Table of density and lattice parameter a for crystals of space group P-42m

For 13 crystals of space group P-42m I calculated the density and lattice parameter a with PET-OMAD-S+D3(BJ), using UPET. The results are in the table below. The mean atomic mass needs no calculation and follows directly from each formula.

| crystal | density (g/cm³) | mean atomic mass (u) | a (Å) |
|---|---|---|---|
| Y2GaInN4 | 5.7 | 52.3 | 5.01 |
| Al2GaInN4 | 5.3 | 36.8 | 4.54 |
| In2CdSe4 | 5.8 | 94.0 | 5.71 |
| Sc2GaInN4 | 5.1 | 41.3 | 4.78 |
| Al4SbAs2P | 3.7 | 51.3 | 5.69 |
| In4SbAs2P | 5.6 | 95.2 | 6.08 |
| ZnGa2S4 | 4.1 | 47.6 | 5.10 |
| ScAl2BN4 | 3.5 | 20.7 | 4.33 |
| YScAl2N4 | 4.0 | 30.5 | 4.71 |
| AlGa2BP4 | 3.6 | 37.6 | 5.20 |
| Ga4SbAs2P | 5.3 | 72.7 | 5.66 |
| AlGaIn2As4 | 5.3 | 78.3 | 5.81 |
| YAl2GaN4 | 4.6 | 33.6 | 4.58 |

The largest lattice parameter a in the table belongs to In4SbAs2P (6.08 Å), the smallest to ScAl2BN4 (4.33 Å). Crystals with a larger lattice parameter a mostly have a higher mean atomic mass as well, though not in every case. One case against the trend: for YScAl2N4 the lattice parameter a is 4.71 Å and the mean atomic mass is 30.5 u, for Al2GaInN4 the lattice parameter a is 4.54 Å and the mean atomic mass is 36.8 u. The larger lattice parameter a here comes with the lower mean atomic mass. The lattice parameter a along Al4SbAs2P 5.69 Å, Ga4SbAs2P 5.66 Å, In4SbAs2P 6.08 Å, where one element moves down its group, goes up at some steps and down at others.